Results for crystals of two elements: Fermi velocity, volume per atom and formation energy

Below are 13 crystals of two elements with their Fermi velocity, volume per atom and formation energy. All values come from TM calculations run in VASP 6.6.1.

```
crystal	structure	mean Fermi velocity (×10⁵ m/s)	volume per atom (Å³)	formation energy (eV/atom)
HfBe2	P6/mmm	5.165	12.811	-0.187
CoCu	CsCl type	3.408	10.909	0.275
AlFe3	Fm-3m	2.578	11.452	-0.175
TiGe	NiAs type	3.347	17.534	-0.493
TaPd2	I4/mmm	3.965	15.651	-0.413
ScGa2	P6/mmm	5.884	17.088	-0.648
NbPt	Pmma	4.103	16.003	-0.637
TaIr3	Cu3Au type	6.227	14.705	-0.684
ZrAu	P4/nmm	4.739	19.549	-0.528
Pd2W	I4/mmm	1.937	14.977	0.101
PtIr	R-3m	4.895	14.550	0.089
TaAu	P4/nmm	2.897	17.300	-0.053
TiSi	NiAs type	5.093	14.642	-0.643
```

The formation energy mostly runs against the Fermi velocity. A crystal whose Fermi velocity is higher usually has a lower formation energy. Compare PtIr and TiGe: the Fermi velocity of PtIr is higher (4.895 ×10⁵ m/s against 3.347 ×10⁵ m/s), while its formation energy of 0.089 eV/atom is higher than the −0.493 eV/atom of TiGe.